**Calculated maximum gap near the Fermi level, distance to the site's neighbours and change in volume per atom of point defects in crystals that contain zinc**

All the values in the table below come from calculations, not measurements: LDA in Quantum ESPRESSO was used to work out the maximum gap near the Fermi level, distance to the site's neighbours and change in volume per atom of 8 point defects in crystals that contain zinc.

| crystal | crystal structure | defect | max. gap near the Fermi level (eV) | mean distance to neighbours (Å) | change in volume (%) |
|---|---|---|---|---|---|
| CsZnBP2O8 | P-1 | As-doped, cell of 26 atoms | 4.42 | 1.709 | 1.99 |
| Mg2ZnO3 | P-3m1 | 12.5% Al | 2.65 | 1.955 | 0.64 |
| ZnS | zinc blende | 12.5% Ag | 1.63 | 2.390 | 1.72 |
| MgZnO2 | R3m | Ag-doped, cell of 32 atoms | 0.94 | 2.149 | 1.79 |
| Mg3Zn5O8 | Pm | 20% Ga | 0.93 | 1.904 | 1.95 |
| Li2ZnCdP2 | R3m | Al-doped, +2% biaxial strain in the (0001) plane, cell of 24 atoms | 0.88 | 2.468 | -0.06 |
| ZnCd4Se5 | I-4m2 | 20% P | 0.34 | 2.494 | -2.86 |
| Zn3BeCd4Te8 | Pm | Ga-doped, cell of 32 atoms | 0.33 | 2.725 | 0.97 |

There is a tendency here: the larger the maximum gap near the Fermi level, the smaller the distance to the site's neighbours. It does not hold for every pair. Compare ZnS with 12.5% Ag with Mg3Zn5O8 with 20% Ga. Although ZnS with 12.5% Ag has the larger maximum gap near the Fermi level of the two (1.63 eV and 0.93 eV), its distance to the site's neighbours of 2.390 Å is larger than the 1.904 Å of Mg3Zn5O8 with 20% Ga. The maximum gap near the Fermi level ranges from 0.33 eV for Ga-doped Zn3BeCd4Te8 up to 4.42 eV for As-doped CsZnBP2O8.